Here you'll find 8 point defects in crystals that contain aluminium. For each, the outward shift of the neighbours and maximum shift of a host atom were calculated with EAM in LAMMPS.

```
crystal,crystal structure,defect,mean outward shift of neighbours (Å),max. shift of a host atom (Å)
Al4Ni,I4/m,"Ni vacancy, cell of 29 atoms",0.015,0.061
AlCu,C2/m,"Cu vacancy (site 3 of 3), cell of 29 atoms",-0.034,0.142
Al6Ag,C2/m,"Ag-on-Al antisite (next to 3 Ag and 9 Al), cell of 28 atoms",0.004,0.015
ZrAl2,P6_3/mmc,"Al-on-Zr antisite, cell of 36 atoms",-0.004,0.040
AlCo,CsCl type,"Co vacancy, cell of 31 atoms",-0.039,0.039
Al3Ag,Cmmm,"Ag-on-Al antisite (next to 4 Ag and 8 Al), cell of 32 atoms",0.004,0.015
AlCu3,P4/mmm,"Al-on-Cu antisite (site 2 of 2), cell of 32 atoms",0.028,0.091
Al2Cu,antifluorite,"Al vacancy, cell of 47 atoms",-0.139,0.139
```

The mean maximum shift of a host atom is 0.124 Å across the 3 crystals that contain copper, compared with 0.034 Å across the others. For this set, the maximum shift of a host atom and the outward shift of the neighbours look largely unrelated.